**Table of band gap on the k-point mesh and net spin moment per atom for crystals that contain thallium**

Calculated quantities: band gap on the k-point mesh and net spin moment per atom. Set: 7 crystals that contain thallium. Method: r2SCAN. Program: VASP 6.6.1. The geometries are those obtained from an earlier relaxation with PBE+U. A gap below 0.1 eV counts as zero.

```
crystal     structure  gap on the k-point mesh (eV)  net moment per atom (μB)
Rb2TlFeF6       Fm-3m                          2.02                      0.00
Tl2CoGe2O6     C222_1                          1.75                      0.27
KVTl2F6           P-1                          1.04                      0.20
TaCr3TlO9       P-6c2                          0.79                      0.43
Tl2FeNiO4        C2/c                          0.17                      0.00
VTlFeF6          Imma                          0.13                      0.00
Tl3Ni2O4         Fddd                          0.00                      0.09
```

Sorting the entries by band gap on the k-point mesh does not produce any recognizable order in net spin moment per atom. For the subset of 3 crystals that contain iron, the average net spin moment per atom is 0.00 μB. The complementary subset averages 0.25 μB.